The table below lists the ionisation energy, electron affinity and minimum direct gap of 8 films that contain selenium, as calculated with PBEsol+D3(BJ) in GPAW. The crystal structures had been relaxed with r2SCAN before these calculations were performed.

| crystal | crystal structure | film | ionisation energy (eV) | electron affinity (eV) | minimum direct gap (eV) |
|---|---|---|---|---|---|
| MgBeSe2(11-20) | P3m1 | 5.8 Å | 5.860 | 3.01 | 2.89 |
| CdSe(11-20) | wurtzite | 4.3 Å | 5.926 | 3.59 | 2.34 |
| Cd3Te2Se(010) | Imm2 | 6.7 Å | 5.449 | 3.92 | 1.53 |
| ZnCdSe2(11-20) | P3m1 | 6.2 Å | 5.872 | 3.98 | 1.89 |
| LiInSe2(010) | Pna2_1 | 8.4 Å | 6.016 | 4.13 | 1.89 |
| Ag4TeSe(010) | Pc | 8.7 Å | 4.897 | 4.32 | 0.57 |
| ZnHgTeSe(11-20) | P3m1 | 10.8 Å | 5.347 | 4.51 | 0.84 |
| MgZnSe2(10-10) | R-3m | 6.6 Å | 4.918 | 4.75 | 0.60 |

The minimum direct gap ranges from 0.57 eV for Ag4TeSe(010) to 2.89 eV for MgBeSe2(11-20). A tendency can be seen for the electron affinity to be smaller in those crystals whose minimum direct gap is larger. LiInSe2(010) and Cd3Te2Se(010) illustrate that the relation is not strict: LiInSe2(010) has the larger minimum direct gap of the two (1.89 eV against 1.53 eV), yet the larger electron affinity (4.13 eV against 3.92 eV). A mean minimum direct gap of 0.98 eV is found for the 3 entries that contain tellurium, compared with 1.92 eV for the rest of the table.